This entry covers 17 crystals of space group Pmm2. Their mean nearest-neighbour distance and minimum direct gap were calculated with LDA, using SIESTA. Mean atomic masses are taken from the formulas.

```json
[
  {"crystal": "ScNbPb2O6", "mean atomic mass (u)": 64.83, "mean nearest-neighbour distance (Å)": 2.050, "minimum direct gap (eV)": 2.183},
  {"crystal": "AlGa2InSb4", "mean atomic mass (u)": 96.04, "mean nearest-neighbour distance (Å)": 2.666, "minimum direct gap (eV)": 0.200},
  {"crystal": "W3MoS8", "mean atomic mass (u)": 75.33, "mean nearest-neighbour distance (Å)": 2.392, "minimum direct gap (eV)": 1.421},
  {"crystal": "MgSn3O4", "mean atomic mass (u)": 55.55, "mean nearest-neighbour distance (Å)": 2.105, "minimum direct gap (eV)": 1.759},
  {"crystal": "ZrTiI2N2", "mean atomic mass (u)": 70.15, "mean nearest-neighbour distance (Å)": 2.313, "minimum direct gap (eV)": 0.242},
  {"crystal": "SrCaAsI", "mean atomic mass (u)": 82.38, "mean nearest-neighbour distance (Å)": 2.871, "minimum direct gap (eV)": 1.057},
  {"crystal": "MgHgTeSe", "mean atomic mass (u)": 107.87, "mean nearest-neighbour distance (Å)": 2.653, "minimum direct gap (eV)": 0.576},
  {"crystal": "BaCaHf2O6", "mean atomic mass (u)": 63.04, "mean nearest-neighbour distance (Å)": 2.141, "minimum direct gap (eV)": 3.774},
  {"crystal": "BaZr2SnO6", "mean atomic mass (u)": 53.45, "mean nearest-neighbour distance (Å)": 2.146, "minimum direct gap (eV)": 3.001},
  {"crystal": "Ga2B2PN3", "mean atomic mass (u)": 29.26, "mean nearest-neighbour distance (Å)": 1.699, "minimum direct gap (eV)": 1.405},
  {"crystal": "In2BrClO2", "mean atomic mass (u)": 62.83, "mean nearest-neighbour distance (Å)": 2.291, "minimum direct gap (eV)": 2.133},
  {"crystal": "MgZnTeSe", "mean atomic mass (u)": 74.06, "mean nearest-neighbour distance (Å)": 2.549, "minimum direct gap (eV)": 1.319},
  {"crystal": "Ta2O5", "mean atomic mass (u)": 63.13, "mean nearest-neighbour distance (Å)": 1.917, "minimum direct gap (eV)": 2.559},
  {"crystal": "MgCdTeSe", "mean atomic mass (u)": 85.82, "mean nearest-neighbour distance (Å)": 2.646, "minimum direct gap (eV)": 1.265},
  {"crystal": "TaSn2BiO6", "mean atomic mass (u)": 72.33, "mean nearest-neighbour distance (Å)": 2.057, "minimum direct gap (eV)": 1.466},
  {"crystal": "BaHf2SnO6", "mean atomic mass (u)": 70.90, "mean nearest-neighbour distance (Å)": 2.145, "minimum direct gap (eV)": 3.204},
  {"crystal": "AlIn3As4", "mean atomic mass (u)": 83.89, "mean nearest-neighbour distance (Å)": 2.530, "minimum direct gap (eV)": 0.231}
]
```

The minimum direct gap is largest for BaCaHf2O6, with 3.774 eV. It is smallest for AlGa2InSb4, with 0.200 eV. The mean atomic mass tends to fall as the minimum direct gap rises. Some crystals do not follow this.

Compare BaHf2SnO6 with Ga2B2PN3. The minimum direct gap of BaHf2SnO6 is larger, at 3.204 eV versus 1.405 eV. Its mean atomic mass, at 70.90 u versus 29.26 u, is higher all the same. The 3 crystals that contain barium have a mean minimum direct gap of 3.326 eV. The others have a mean of 1.273 eV. MgZnTeSe 1.319 eV, MgCdTeSe 1.265 eV, MgHgTeSe 0.576 eV: one element is replaced by the one below it in the same group. The minimum direct gap goes down every time. A similar minimum direct gap does not mean a similar mean atomic mass. W3MoS8 has 1.421 eV and 75.33 u, while Ga2B2PN3 has 1.405 eV and 29.26 u.